### Crystals of space group I4_1/amd, calculated mean nearest-neighbour distance and band gap

For 17 crystals of space group I4_1/amd, the table lists mean nearest-neighbour distance and band gap as calculated at the LDA level in VASP.

| crystal | mean nearest-neighbour distance (Å) | band gap (eV) |
|---|---|---|
| HfSiO4 | 1.70 | 5.416 |
| ZrSiO4 | 1.71 | 4.764 |
| HfTiO4 | 1.83 | 3.585 |
| CdCu2O4 | 1.87 | 0.332 |
| Cu2HgO4 | 1.88 | 0.283 |
| VO2 | 1.88 | 0.000 |
| LiAgF2 | 1.96 | 0.208 |
| WO2 | 1.97 | 0.000 |
| LiAgH2 | 1.98 | 0.000 |
| Ti2N | 2.02 | 0.000 |
| SnO2 | 2.05 | 1.697 |
| ZrO2 | 2.05 | 3.885 |
| Mo2N | 2.07 | 0.000 |
| MoB | 2.07 | 0.000 |
| W2N | 2.09 | 0.000 |
| SrSi2 | 2.58 | 0.000 |
| TiAl2 | 2.69 | 0.000 |

On the whole, the band gap falls as the mean nearest-neighbour distance rises, though not for every pair. SnO2 goes against this. Its mean nearest-neighbour distance is larger than that of VO2 (2.05 Å against 1.88 Å), yet its band gap is larger (1.697 eV against 0.000 eV). ZrO2 and MoB have nearly the same mean nearest-neighbour distance (2.05 Å and 2.07 Å) but clearly different band gap (3.885 eV and 0.000 eV).